### Reading a table of band gaps for crystals that contain tin

We calculated the band gaps of 12 crystals that contain tin with TASK, running the calculations in GPAW 26.7.0. The table gathers the results. The structures used here were relaxed beforehand with PBE, another method. Note the difference in origin: the mean atomic mass follows from the formula, not from the calculations.

| crystal | structure | mean atomic mass (u) | band gap (eV) |
|---|---|---|---|
| Si3SnO8 | C2/m | 27.6 | 5.0 |
| Ba2SnO4 | I4/mmm | 65.3 | 3.8 |
| ZrSnO4 | Cmmm | 45.7 | 3.4 |
| CaSnO3 | cubic perovskite | 41.4 | 3.0 |
| SnO2 | I4_1/amd | 50.2 | 2.9 |
| SrMg2SnH8 | P-3m1 | 21.9 | 2.6 |
| SnPbO3 | cubic perovskite | 74.8 | 2.5 |
| SrSnO3 | cubic perovskite | 50.9 | 2.5 |
| SnO2 | Pa-3 | 50.2 | 1.9 |
| Ge2Sn2Te3S | Cm | 99.7 | 0.9 |
| SnPbSeS | R3m | 109.2 | 0.8 |
| SiSn | C2/c | 73.4 | 0.7 |

There is a tendency here, though not a strict law. A larger band gap generally goes with a lower mean atomic mass. Not every pair follows this rule. Ba2SnO4 has a larger band gap than SrMg2SnH8 (3.8 eV against 2.6 eV), yet its mean atomic mass is higher: 65.3 u against 21.9 u. Start by finding the ends of the range. Si3SnO8 has the largest band gap in the table, 5.0 eV, and SiSn has the smallest band gap, 0.7 eV. A mean band gap of 3.1 eV for the 8 crystals that contain oxygen stands against 1.2 eV for all the others.